# Computed density, Fermi velocity and minimum optical phonon frequency across a set of crystals of space group P4_2/mmc

Listed here are 8 crystals of space group P4_2/mmc together with their density, Fermi velocity and minimum optical phonon frequency, which were obtained from PBEsol calculations in the unnamed code.

```
crystal	density (g/cm³)	mean Fermi velocity (×10⁵ m/s)	min. optical phonon at Γ (cm⁻¹)
CuO	6.19	2.974	175.58
CuSe	5.79	7.710	108.01
SnH	6.30	12.243	-415.29
MnO	5.46	2.530	202.33
CoO	6.77	1.603	199.66
MoH	8.70	5.065	117.56
CuS	4.56	6.523	128.29
NiH	7.34	3.479	82.59
```

At the upper end of the range of Fermi velocity lies SnH with 12.243 ×10⁵ m/s, and at the lower end CoO with 1.603 ×10⁵ m/s. In most cases, a higher Fermi velocity goes together with a lower minimum optical phonon frequency. This does not hold for CuS compared with NiH. With a higher Fermi velocity, 6.523 ×10⁵ m/s versus 3.479 ×10⁵ m/s, CuS nonetheless has a higher minimum optical phonon frequency, 128.29 cm⁻¹ versus 82.59 cm⁻¹. The 3 crystals that contain oxygen have a mean Fermi velocity of 2.369 ×10⁵ m/s, compared with 7.004 ×10⁵ m/s for the rest. Each step down the group in CuO 2.974 ×10⁵ m/s, CuS 6.523 ×10⁵ m/s, CuSe 7.710 ×10⁵ m/s is accompanied by an increase in the Fermi velocity.

For the phonon frequencies tabulated here, negative values correspond to imaginary modes. Such modes indicate that this form of the structure is not stable.